Here we collect the ionisation energy, electron affinity and minimum direct gap of 6 films that contain caesium. Every value was calculated with r2SCAN, using GPAW. Before these calculations, all structures were relaxed with PBE.

```
crystal,crystal structure,film,ionisation energy (eV),electron affinity (eV),minimum direct gap (eV)
CsAlBr4(100),Pnma,12.6 Å,7.135,2.05,5.087
CsI(110),rock salt,16.7 Å,5.375,1.31,4.069
CsH(110),CsCl type,21.8 Å,3.001,0.38,3.193
CsGaS2(001),C2/c,16.6 Å,5.482,2.38,3.102
CsInI2(10-10),P-3m1,17.9 Å,5.355,2.55,2.907
CsRbS(111),–,"9 Å, Cs at the surface",2.528,0.56,2.217
```

- If you sort the crystals by ionisation energy, the minimum direct gap generally climbs along with it, if not at every single step.
- Not all crystals follow this pattern. The ionisation energy is higher for CsGaS2(001) (5.482 eV) than for CsI(110) (5.375 eV), whereas the minimum direct gap of CsGaS2(001) (3.102 eV) is smaller than that of CsI(110) (4.069 eV).
- The minimum direct gap ranges from 2.217 eV for CsRbS(111) up to 5.087 eV for CsAlBr4(100).
- The ionisation energy of CsI(110), 5.375 eV, is very close to that of CsInI2(10-10), 5.355 eV. Their minimum direct gap is not: 4.069 eV for CsI(110) and 2.907 eV for CsInI2(10-10).